## Results: band gap on the k-point mesh, formation energy and lattice parameter a of crystals of space group P-6c2

This page collects the band gap on the k-point mesh, formation energy and lattice parameter a of 10 crystals of space group P-6c2, as calculated with PBE+U in VASP 6.6.1. A gap below 0.1 eV counts as zero. The mean atomic mass is not a calculated result. It follows directly from the chemical formula.

```
crystal    gap on the k-point mesh (eV)  formation energy (eV/atom)  a (Å)  mean atomic mass (u)
KZn3FeF9                           1.95                      -2.624  7.187                  33.0
BaCr4O9                            0.00                      -2.177  6.923                  35.0
KNiAs3O9                           2.47                      -1.702  7.018                  33.3
RbZn3FeF9                          1.94                      -2.632  7.372                  36.3
NaBe3FeF9                          4.26                      -3.287  6.503                  19.8
KBe3NiF9                           6.38                      -3.274  6.645                  21.1
SrMnSi3O9                          2.10                      -2.992  6.533                  26.5
BaCrSi3O9                          1.09                      -3.045  6.679                  29.8
RbVSn3O9                           1.60                      -1.952  7.482                  45.5
BaMn3SnO9                          0.34                      -1.899  7.137                  40.3
```

KNiAs3O9 has the highest formation energy in the table, at -1.702 eV/atom, while NaBe3FeF9 has the lowest formation energy, at -3.287 eV/atom. Broadly speaking, crystals whose formation energy is higher mostly have a higher mean atomic mass too. One exception is KNiAs3O9 against RbZn3FeF9: KNiAs3O9 has the higher formation energy (-1.702 eV/atom against -2.632 eV/atom), yet its mean atomic mass is lower, at 33.3 u compared with 36.3 u. The 6 crystals that contain oxygen have a mean formation energy of -2.295 eV/atom, compared with -2.954 eV/atom for the rest.